# Table of refractive index, shear modulus, effective hole mass and bulk modulus for crystals of space group C2/m

We calculated the refractive index, shear modulus, effective hole mass and bulk modulus of 8 crystals of space group C2/m with PBEsol, using VASP, and list them in the following table.

\begin{tabular}{lrrrr}
\hline
crystal & long-wavelength refractive index & shear modulus (GPa) & hole mass (mₑ) & bulk modulus (GPa) \\
\hline
KNa2N9 & 1.528 & 6 & 2.31 & 23.1 \\
Sr2SiCN4 & 2.005 & 17 & 1.20 & 43.3 \\
LiNbO3 & 2.092 & 40 & 1.47 & 81.8 \\
Mg2TiGeO6 & 2.199 & 79 & 0.97 & 175.6 \\
Na3LuY2S6 & 2.330 & 33 & 0.52 & 49.7 \\
Sc2C3N6 & 2.429 & 57 & 1.12 & 125.3 \\
YAl2GaN4 & 2.771 & 124 & 0.44 & 206.3 \\
Y2ScInN4 & 3.087 & 109 & 0.56 & 179.3 \\
\hline
\end{tabular}

The largest effective hole mass in the table belongs to KNa2N9 (2.31 mₑ), the smallest effective hole mass to YAl2GaN4 (0.44 mₑ). Crystals with a larger effective hole mass tend to have a lower refractive index. Exceptions exist. One is LiNbO3, whose effective hole mass of 1.47 mₑ is larger than the 1.20 mₑ of Sr2SiCN4, while its refractive index of 2.092 is higher than the 2.005 of Sr2SiCN4. Averaged over the 3 crystals that contain yttrium, the effective hole mass is 0.51 mₑ, against 1.41 mₑ for the rest.